Band gaps of crystals of space group P3m1 that contain sulfur

Using VASP at the r2SCAN level, the band gaps were computed for 15 crystals of space group P3m1 that contain sulfur, and the table below reports them. The geometries entering the workflow had already been relaxed using PBEsol, not the method of the property calculations. The mean atomic mass is taken from the chemical formula and does not depend on the calculations.

| crystal | band gap (eV) | mean atomic mass (u) |
|---|---|---|
| AuSbS2 | 0.185 | 95.71 |
| GaAuS2 | 0.000 | 82.70 |
| Zn3Te2S | 0.895 | 80.57 |
| MgHgS2 | 1.183 | 72.25 |
| Zn6TeSe3S2 | 0.859 | 68.41 |
| Mn2PdSe2S | 0.000 | 67.72 |
| Mn6TeSe4S | 0.000 | 67.10 |
| GaCuSeS | 0.000 | 61.08 |
| CdCuS2 | 0.000 | 60.02 |
| Zn5Cd3S8 | 1.816 | 57.54 |
| Y2Nb2SeSN4 | 0.000 | 53.07 |
| BaBeS2 | 1.601 | 52.62 |
| Mn4SeS3 | 0.458 | 49.36 |
| CdSiCS | 0.000 | 46.14 |
| Zn2SO | 0.318 | 44.70 |

Within this set of crystals, the mean atomic mass does not depend on the band gap in any evident manner. For the 4 entries that contain zinc, the band gap averages 0.972 eV, compared with 0.312 eV for all other entries.